**Computed maximum shift of a host atom and defect formation energy of point defects in crystals that contain selenium**

The data set covers 12 point defects in crystals that contain selenium. For each crystal it gives maximum shift of a host atom and defect formation energy, calculated with SevenNet-0+D3(BJ) using SevenNet.

| crystal | crystal structure | defect | max. shift of a host atom (Å) | defect formation energy (eV) |
|---|---|---|---|---|
| HfSnSe3S | P3m1 | O interstitial, cell of 25 atoms | 1.33 | -1.621 |
| MgCd4Te2Se3 | Cm | Se vacancy (next to 4 Cd), cell of 29 atoms | 1.21 | 2.527 |
| MgHgSe2 | P3m1 | Se-on-Hg antisite, cell of 36 atoms | 0.09 | 1.082 |
| Rb4TiSe4 | P-43m | Rb interstitial, cell of 37 atoms | 0.57 | -0.417 |
| SnSeS | P6_3mc | S-on-Sn antisite, cell of 24 atoms | 0.15 | 2.166 |
| Ga3InSe2S2 | P3m1 | S-on-Se antisite (site 1 of 2), cell of 32 atoms | 0.04 | -0.270 |
| GaInSeS | P-3m1 | In-on-Ga antisite, cell of 32 atoms | 0.15 | 0.048 |
| HfSeS | P3m1 | Se interstitial, +1.5% biaxial strain in the (0001) plane, cell of 28 atoms | 1.16 | 1.900 |
| HfSnSe4 | P-3m1 | Cu interstitial, cell of 25 atoms | 0.23 | 0.207 |
| MgZn4SeS4 | R3m | S vacancy (site 3 of 4), cell of 29 atoms | 0.54 | 4.190 |
| WMoSeS3 | P3m1 | W-on-Mo antisite, cell of 24 atoms | 0.01 | 0.140 |
| MoSeS | P-6m2 | Mo vacancy (next to 6 S), cell of 23 atoms | 0.05 | 5.420 |

The maximum shift of a host atom ranges from 0.01 Å for the W-on-Mo antisite in WMoSeS3 to 1.33 Å for the O interstitial in HfSnSe3S. No clear trend links maximum shift of a host atom and defect formation energy in these data. For the 3 crystals that contain hafnium, the maximum shift of a host atom averages 0.91 Å. For all others it averages 0.31 Å.

The defects carry no charge. Atoms added or removed are taken from or given to the pure elements.